Here we have 15 point defects in crystals that contain scandium, and the table gives their outward shift of the neighbours, maximum shift of a host atom and defect formation energy as we calculate them with PET-MAD-S 1.6 in UPET.

\begin{tabular}{lrrrrr}
\hline
crystal & crystal structure & defect & mean outward shift of neighbours (Å) & max. shift of a host atom (Å) & defect formation energy (eV) \\
\hline
Y2Sc2InN5 & Cm & In-on-Sc antisite (site 2 of 2), cell of 30 atoms & 0.06 & 0.105 & 4.3 \\
CaScPt4 & F-43m & Pt-on-Sc antisite, cell of 24 atoms & -0.02 & 0.194 & 2.6 \\
NaScCdHg & P4mm & Sc-on-Cd antisite, cell of 32 atoms & 0.02 & 0.289 & 0.9 \\
MgSc & CsCl type & Mg vacancy, cell of 31 atoms & -0.09 & 0.088 & 1.6 \\
ScCu2IN2 & P-6m2 & Cu vacancy, cell of 23 atoms & 0.12 & 0.170 & 0.9 \\
ScIn3 & Cu3Au type & In-on-Sc antisite, cell of 32 atoms & 0.01 & 0.012 & 2.8 \\
Sc4C3N & Pm-3m & C vacancy, cell of 31 atoms & 0.12 & 0.118 & -1.9 \\
ScAlGa3InN6 & R3 & N vacancy (next to 3 Ga and 1 Sc), cell of 23 atoms & -0.04 & 0.075 & 3.0 \\
ScRuP & P-62m & Sc-on-Ru antisite, cell of 27 atoms & 0.07 & 0.340 & 0.5 \\
LaScSb & I4/mmm & Sb-on-Sc antisite, cell of 30 atoms & 0.00 & 0.315 & -0.2 \\
ScZr2C3 & I4/mmm & Sc vacancy, cell of 29 atoms & 0.12 & 0.128 & 8.5 \\
Sc4Al2CuIr & R-3m & Al vacancy, +0.5\% biaxial strain in the (0001) plane, cell of 31 atoms & -0.11 & 0.251 & 1.1 \\
Sc4InN5 & R-3m & N vacancy (site 1 of 3), cell of 29 atoms & 0.10 & 0.103 & 4.4 \\
Sc6InN7 & C2/m & Sc vacancy (site 3 of 3), cell of 41 atoms & 0.14 & 0.147 & 8.5 \\
Sc7P3 & P6\_3mc & P vacancy, cell of 39 atoms & -0.04 & 0.168 & 0.6 \\
\hline
\end{tabular}

Sorting by outward shift of the neighbours doesn't sort the crystals by defect formation energy in any clear way. The Sc vacancy in Sc6InN7 has the largest outward shift of the neighbours in the table, 0.14 Å, and the Al vacancy in Sc4Al2CuIr has the smallest, -0.11 Å. Each defect is neutral, and we count its energy with atoms going to or coming from the pure elements.